The table gives volume per atom and density for 8 crystals of space group P6_3/mmc, calculated with vdW-DF-C09 in SIESTA 5.4.2. Unlike the other columns, mean atomic mass follows from the formula alone.

| crystal | volume per atom (Å³) | mean atomic mass (u) | density (g/cm³) |
|---|---|---|---|
| LiAlO2 | 10.0 | 16.48 | 2.7 |
| GaS | 21.6 | 50.89 | 3.9 |
| LiGaO2 | 11.1 | 27.17 | 4.1 |
| LiInO2 | 13.9 | 38.44 | 4.6 |
| GaSe | 24.4 | 74.35 | 5.1 |
| Ge | 23.7 | 72.63 | 5.1 |
| Sn | 35.6 | 118.71 | 5.5 |
| InCu2 | 14.9 | 80.64 | 9.0 |

On the whole, the density is higher where the mean atomic mass is higher. Not every pair follows the tendency. GaS has a higher mean atomic mass than LiGaO2 (50.89 u and 27.17 u), but its density is lower (3.9 g/cm³ and 4.1 g/cm³).

More room per atom makes GaS less dense than LiGaO2: 21.6 Å³, compared with 11.1 Å³. That outweighs the greater mean atomic mass of GaS, since density is mean atomic mass divided by volume per atom. Along LiAlO2 2.7 g/cm³, LiGaO2 4.1 g/cm³, LiInO2 4.6 g/cm³ only one element changes, moving down its group. Each step raises the density.